We calculate the maximum shift of a host atom and defect formation energy of 8 point defects in crystals that contain magnesium with r2SCAN, using the unnamed plane-wave code, and collect the values in the table below.

```
crystal,crystal structure,defect,max. shift of a host atom (Å),defect formation energy (eV)
La2MgZn3Al4,P-4m2,"Mg-on-La antisite, cell of 30 atoms",0.1,2.99
MgS,rock salt,"Mg vacancy, cell of 53 atoms",0.1,6.00
Mg2SeS,R3m,"Se-on-S antisite (site 2 of 2), cell of 32 atoms",0.1,0.38
Sr2MgWO6,I4/m,"Mg vacancy, cell of 39 atoms",0.1,10.05
Mg4Pd3,R-3,"Pd-on-Mg antisite (next to 7 Mg and 7 Pd), cell of 28 atoms",0.2,1.86
MgCdSeS,P3m1,"Mg vacancy, cell of 35 atoms",0.3,5.85
MgCdSe2,P3m1,"H interstitial, cell of 37 atoms",0.6,2.22
Ba3MgTaNbO9,P3m1,"Nb interstitial, cell of 31 atoms",0.7,6.87
```

Across these crystals, knowing the maximum shift of a host atom tells little about the defect formation energy.

All defects carry no charge. Their energies assume that atoms are exchanged with the pure elements.